## Table of shear modulus, minimum optical phonon frequency, elastic constant C33 and elastic constant C11 for crystals that contain tin

The data cover 6 crystals that contain tin. For each one the table gives the shear modulus, minimum optical phonon frequency, elastic constant C33 and elastic constant C11. We calculated them with PBEsol, using the unnamed plane-wave code.

| crystal | structure | shear modulus (GPa) | min. optical phonon at Γ (cm⁻¹) | C33 (GPa) | C11 (GPa) |
|---|---|---|---|---|---|
| Cu2ZnSnS4 | I-42m | 30.81 | 73.3 | 105.61 | 104.0 |
| Y3Mg2Sn | P-3m1 | 28.36 | 75.8 | 121.39 | 110.7 |
| GeSn4Te5 | I4 | 27.38 | 28.5 | 112.29 | 122.6 |
| NiAg2Sn | P4/nmm | 30.98 | 75.3 | 130.37 | 165.7 |
| RuSn2 | I4/mcm | 69.35 | 78.5 | 223.46 | 235.3 |
| Co2AuSn | P4/mmm | 76.52 | 93.7 | 224.17 | 292.2 |

Among these crystals, the minimum optical phonon frequency of Co2AuSn is highest, at 93.7 cm⁻¹. The minimum optical phonon frequency of GeSn4Te5 is lowest, at 28.5 cm⁻¹. As a rule of thumb, a higher minimum optical phonon frequency comes with a higher elastic constant C33 in this table. Some crystals do not follow it. Cu2ZnSnS4 is an exception. Its minimum optical phonon frequency is higher than that of GeSn4Te5 (73.3 cm⁻¹ against 28.5 cm⁻¹). Yet its elastic constant C33 is lower: 105.61 GPa against 112.29 GPa.